The following table holds calculated values. It gives the mean nearest-neighbour distance, minimum direct gap and density for 14 crystals of space group P-3m1. The calculations used optB86b-vdW in VASP.

```json
[
  {"crystal": "SiC2", "mean nearest-neighbour distance (Å)": 1.6398, "minimum direct gap (eV)": 2.23, "density (g/cm³)": 3.13},
  {"crystal": "Li2ScRhO4", "mean nearest-neighbour distance (Å)": 1.8526, "minimum direct gap (eV)": 1.35, "density (g/cm³)": 3.85},
  {"crystal": "TiSnS4", "mean nearest-neighbour distance (Å)": 2.5072, "minimum direct gap (eV)": 0.56, "density (g/cm³)": 3.88},
  {"crystal": "Li2AlRhO4", "mean nearest-neighbour distance (Å)": 1.8284, "minimum direct gap (eV)": 1.33, "density (g/cm³)": 3.98},
  {"crystal": "Sb2S3", "mean nearest-neighbour distance (Å)": 2.7204, "minimum direct gap (eV)": 0.41, "density (g/cm³)": 4.56},
  {"crystal": "Sc2Ge2Te5", "mean nearest-neighbour distance (Å)": 2.9179, "minimum direct gap (eV)": 0.78, "density (g/cm³)": 5.64},
  {"crystal": "La2SO2", "mean nearest-neighbour distance (Å)": 2.5398, "minimum direct gap (eV)": 3.16, "density (g/cm³)": 5.80},
  {"crystal": "MoSeS", "mean nearest-neighbour distance (Å)": 2.4553, "minimum direct gap (eV)": 1.55, "density (g/cm³)": 5.97},
  {"crystal": "Sb2Te3", "mean nearest-neighbour distance (Å)": 3.0489, "minimum direct gap (eV)": 0.17, "density (g/cm³)": 6.23},
  {"crystal": "Hf3Se2S4", "mean nearest-neighbour distance (Å)": 2.5718, "minimum direct gap (eV)": 1.32, "density (g/cm³)": 6.60},
  {"crystal": "Mo2TeSe3", "mean nearest-neighbour distance (Å)": 2.5736, "minimum direct gap (eV)": 0.78, "density (g/cm³)": 7.12},
  {"crystal": "WMoSe4", "mean nearest-neighbour distance (Å)": 2.5402, "minimum direct gap (eV)": 1.28, "density (g/cm³)": 8.02},
  {"crystal": "WSeS", "mean nearest-neighbour distance (Å)": 2.4619, "minimum direct gap (eV)": 1.68, "density (g/cm³)": 8.45},
  {"crystal": "WMoTe4", "mean nearest-neighbour distance (Å)": 2.7311, "minimum direct gap (eV)": 0.93, "density (g/cm³)": 8.63}
]
```

In most cases, the crystal with the larger minimum direct gap has the smaller mean nearest-neighbour distance. Compare La2SO2 with Li2AlRhO4. The minimum direct gap is larger for La2SO2 (3.16 eV against 1.33 eV). The mean nearest-neighbour distance is larger for La2SO2 (2.5398 Å against 1.8284 Å). This runs against the tendency. Likewise, Hf3Se2S4 has a larger minimum direct gap than TiSnS4, with 1.32 eV against 0.56 eV. Despite this, the mean nearest-neighbour distance of Hf3Se2S4 is larger than that of TiSnS4, with 2.5718 Å against 2.5072 Å. In minimum direct gap, Li2AlRhO4 and Hf3Se2S4 hardly differ (1.33 eV and 1.32 eV). In mean nearest-neighbour distance they differ clearly (1.8284 Å and 2.5718 Å). Sb2Te3 has the largest mean nearest-neighbour distance in the table, at 3.0489 Å. SiC2 has the smallest, at 1.6398 Å.